Using r2SCAN calculations run in the unnamed plane-wave code, the defect formation energy, maximum shift of a host atom and density of states near the Fermi level were determined for 14 point defects in crystals that contain zirconium. The results are shown below.

| crystal | crystal structure | defect | defect formation energy (eV) | max. shift of a host atom (Å) | DOS within 0.4 eV of the Fermi level (states/eV per atom) |
|---|---|---|---|---|---|
| Zr5TaGe4 | P4/m | Ge interstitial, cell of 31 atoms | 0.33 | 0.521 | 0.5 |
| ZrHfCN | P4/mmm | B interstitial, cell of 33 atoms | 4.75 | 0.452 | 0.2 |
| Zr2Nb3SiCN3 | Cm | Nb vacancy (5-fold site), cell of 29 atoms | 1.19 | 0.419 | 0.3 |
| Zr2Fe | I4/mcm | Zr interstitial, cell of 25 atoms | 3.57 | 0.390 | 0.9 |
| ScZrHg6 | P-6m2 | Sc-on-Hg antisite (site 1 of 2), cell of 24 atoms | -0.47 | 0.205 | 0.6 |
| Zr3TiPt4Si4 | Pm | Si-on-Pt antisite (site 1 of 4), cell of 24 atoms | 2.42 | 0.194 | 0.4 |
| ZrMo2 | I4_1/amd | Mo vacancy, −0.8% biaxial strain in the (001) plane, cell of 23 atoms | 3.39 | 0.117 | 0.8 |
| ZrTi3Mo4Si8 | C2 | Zr-on-Ti antisite (site 1 of 2), cell of 32 atoms | 0.09 | 0.104 | 0.6 |
| Zr4CN3 | Pmmm | C vacancy, cell of 31 atoms | 2.10 | 0.099 | 0.3 |
| ZrTa5C6 | P-3m1 | Ta vacancy (site 1 of 3), cell of 47 atoms | 5.39 | 0.094 | 0.2 |
| Zr3HfNb2N6 | P-6m2 | Zr vacancy (site 1 of 2), cell of 47 atoms | 2.75 | 0.073 | 0.3 |
| Zr2Al4C5 | R-3m | Al-on-Zr antisite, cell of 44 atoms | 3.68 | 0.073 | 0.1 |
| ZrTi2N3 | I4/mmm | N vacancy (next to 2 Ti and 4 Zr), cell of 29 atoms | 3.32 | 0.059 | 0.4 |
| ZrHf | WC type | Hf-on-Zr antisite, cell of 36 atoms | 0.01 | 0.012 | 0.9 |

Comparing the density of states near the Fermi level with the maximum shift of a host atom across the table reveals no clear trend. At 0.521 Å, the maximum shift of a host atom of the Ge interstitial in Zr5TaGe4 is largest among these crystals, and at 0.012 Å, that of the Hf-on-Zr antisite in ZrHf is smallest.

The energies listed are for neutral defects, where atoms are exchanged with the pure elements.